Surface energy and density of states near the Fermi level across films that contain platinum

The table below covers 11 films that contain platinum and gives the surface energy and density of states near the Fermi level of each. r2SCAN calculations in VASP supply every value.

```
crystal          crystal structure    film  surface energy (J/m²)  DOS within 0.2 eV of the Fermi level (states/eV per atom)
Pd2Pt7(0001)                 P-31m  20.3 Å                   1.56                                                      1.895
Sc2Pt3Si2(010)                Pbam   8.7 Å                   1.94                                                      0.455
Ti2NiPtSi2(100)             Pmn2_1   5.6 Å                   2.54                                                      0.880
CoPtO2(11-20)                 R-3m   4.2 Å                   1.76                                                      0.519
Sc4GaPt3(11-20)               R-3m   9.3 Å                   1.24                                                      0.647
AlPt(110)                CsCl type   8.6 Å                   1.06                                                      0.366
NiPt3Si4(010)               P2_1/m   3.5 Å                   1.31                                                      0.363
Pt2Si(10-10)                 P-62m  16.9 Å                   1.58                                                      0.217
PtTe(10-10)              NiAs type  14.6 Å                   0.40                                                      0.526
CoPtSiGe(010)               Pmc2_1  18.1 Å                   1.90                                                      0.290
Cu5Pt(001)                    P2/m   6.2 Å                   1.70                                                      0.381
```

The table's highest density of states near the Fermi level belongs to Pd2Pt7(0001) (1.895 states/eV per atom), its lowest to Pt2Si(10-10) (0.217 states/eV per atom). The density of states near the Fermi level and the surface energy show no clear relation in this table.